Using the unnamed code with PBE+D3(BJ), we obtained the gap between filled and empty levels and maximum atomic spin moment of 6 point defects in crystals that contain aluminium, listed below.

| crystal | crystal structure | defect | gap between filled and empty levels (eV) | max. spin moment of an atom (μB) |
|---|---|---|---|---|
| Al2SeS | P-6m2 | Al-on-S antisite, cell of 72 atoms | 0.0 | 0.069 |
| Al3Tl3TeSe5 | Cm | Ti-doped, cell of 36 atoms | 0.0 | 0.746 |
| Al4Se3S | P3m1 | 25% As | 0.0 | 0.143 |
| Al2PBrCl2 | P2/m | Zr-doped, cell of 24 atoms | 0.1 | 0.388 |
| AlS | P6_3mc | Sb-doped, cell of 48 atoms | 0.2 | 0.193 |
| AlCl3 | C2/m | Cl vacancy (site 2 of 2), +2.4% biaxial strain in the (001) plane, cell of 31 atoms | 1.0 | 0.092 |

In this table, the maximum atomic spin moment and the gap between filled and empty levels show no clear relation. The mean gap between filled and empty levels comes to 0.0 eV across the 3 crystals that contain selenium, and to 0.4 eV across the others.